### Computed refractive index, birefringence and minimum direct gap in crystals of two elements

Here you find 8 crystals of two elements with their refractive index, birefringence and minimum direct gap, all calculated with PBE using Quantum ESPRESSO. I took crystal structures that had already been relaxed with PBEsol.

| crystal | long-wavelength refractive index | birefringence, extraordinary less ordinary index | minimum direct gap (eV) |
|---|---|---|---|
| AlP (zinc blende) | 2.9 | 0.000 | 3.22 |
| BeTe (zinc blende) | 2.7 | 0.000 | 3.61 |
| GaN (zinc blende) | 2.4 | 0.000 | 1.79 |
| La2O3 (P-3m1) | 2.2 | −0.018 | 3.99 |
| BN (wurtzite) | 2.1 | 0.037 | 8.36 |
| PbF2 (fluorite) | 1.8 | 0.000 | 4.57 |
| BeF2 (fluorite) | 1.6 | 0.000 | 7.69 |
| BeF2 (P6_222) | 1.3 | 0.002 | 8.28 |

The largest minimum direct gap in the table belongs to BN (8.36 eV), the smallest to GaN (1.79 eV). I see a tendency for refractive index and minimum direct gap to move in opposite directions, with some exceptions. Among the exceptions I count BN and BeF2 (fluorite). Here the crystal with the higher refractive index, BN (2.1 against 1.6), has the larger minimum direct gap (8.36 eV against 7.69 eV). Among the 3 crystals that contain fluorine, the minimum direct gap averages 6.85 eV. The remaining crystals average 4.19 eV.